Using PET-MAD-S 1.6 as implemented in UPET 0.3.1, the elastic constant C44, shear modulus and lattice parameter a of 10 crystals of space group P-43m that contain sulfur were calculated. The results are shown below.

| crystal | C44 (GPa) | shear modulus (GPa) | a (Å) |
|---|---|---|---|
| Zn4SeS3 | 45.5 | 32.99 | 5.461 |
| Zn3CdS4 | 38.9 | 27.98 | 5.511 |
| NbCu3S4 | 20.2 | 26.85 | 5.499 |
| Cd4SeS3 | 22.1 | 14.49 | 5.940 |
| Y4P2S3 | 6.7 | 12.46 | 6.433 |
| Hg4SeS3 | 19.6 | 12.37 | 6.003 |
| K4SnS4 | 9.2 | 11.13 | 6.492 |
| Cs4SnS4 | 8.0 | 8.94 | 7.016 |
| Cs4SeS4 | 6.5 | 7.61 | 6.980 |
| Li3NbS4 | 1.2 | 3.51 | 6.077 |

Among these crystals, Zn4SeS3 has the highest shear modulus, at 32.99 GPa, and Li3NbS4 the lowest, at 3.51 GPa. Where the elastic constant C44 is higher, the shear modulus is mostly higher as well.

Not every pair follows the pattern. For K4SnS4 and Y4P2S3, the elastic constants C44 are 9.2 GPa and 6.7 GPa, so K4SnS4 has the higher elastic constant C44, yet the shear moduli are 11.13 GPa and 12.46 GPa, and the shear modulus of K4SnS4 is the lower one. For Zn4SeS3 32.99 GPa, Cd4SeS3 14.49 GPa, Hg4SeS3 12.37 GPa, where a single element moves down its group, the shear modulus falls from each crystal to the next.